Below are calculated values for 17 indium interstitials. The table gives the defect formation energy and maximum shift of a host atom, computed with MACE-MPA-0 in MACE 0.3.16.

| crystal | crystal structure | defect | defect formation energy (eV) | max. shift of a host atom (Å) |
|---|---|---|---|---|
| In2CuO4 | spinel | In interstitial, cell of 29 atoms | -0.87 | 1.0 |
| Ga3InSb4 | P-4m2 | In interstitial, cell of 33 atoms | 1.32 | 2.7 |
| GaIn2SbAs2 | P3m1 | In interstitial, cell of 25 atoms | 1.68 | 2.4 |
| Al2In3Sb2As3 | R3m | In interstitial, cell of 31 atoms | 1.72 | 0.3 |
| Mg3In | Cu3Au type | In interstitial, cell of 33 atoms | 1.87 | 0.5 |
| InCuSe2 | I-42d | In interstitial, cell of 33 atoms | 2.21 | 0.9 |
| Al2GaInP4 | Pm | In interstitial, cell of 33 atoms | 2.36 | 2.9 |
| InAs | zinc blende | In interstitial, cell of 33 atoms | 2.42 | 0.1 |
| In3AsP2 | C222 | In interstitial, cell of 25 atoms | 2.53 | 0.3 |
| In2SiGeO7 | Cm | In interstitial, cell of 34 atoms | 2.63 | 1.1 |
| AlInAs2 | R3m | In interstitial, cell of 29 atoms | 2.81 | 0.3 |
| ScInSi2O7 | C2 | In interstitial, cell of 34 atoms | 3.76 | 0.8 |
| ScGaIn2O6 | R3 | In interstitial, cell of 41 atoms | 4.35 | 0.6 |
| Nb2InC | P6_3/mmc | In interstitial, cell of 33 atoms | 4.85 | 0.9 |
| ScInN2 | P-6m2 | In interstitial, cell of 33 atoms | 5.60 | 0.3 |
| AlGaIn2N4 | Pm | In interstitial, cell of 33 atoms | 5.89 | 1.9 |
| InAlN2 | P3m1 | In interstitial, cell of 37 atoms | 7.45 | 1.4 |

The maximum shift of a host atom ranges from 0.1 Å for the In interstitial in InAs to 2.9 Å for the In interstitial in Al2GaInP4. The defect formation energy does not follow the maximum shift of a host atom in any clear way here. The 5 crystals that contain gallium have a mean maximum shift of a host atom of 2.1 Å. The others have a mean of 0.7 Å.

The defects are neutral. Their energies are for atoms exchanged with the pure elements.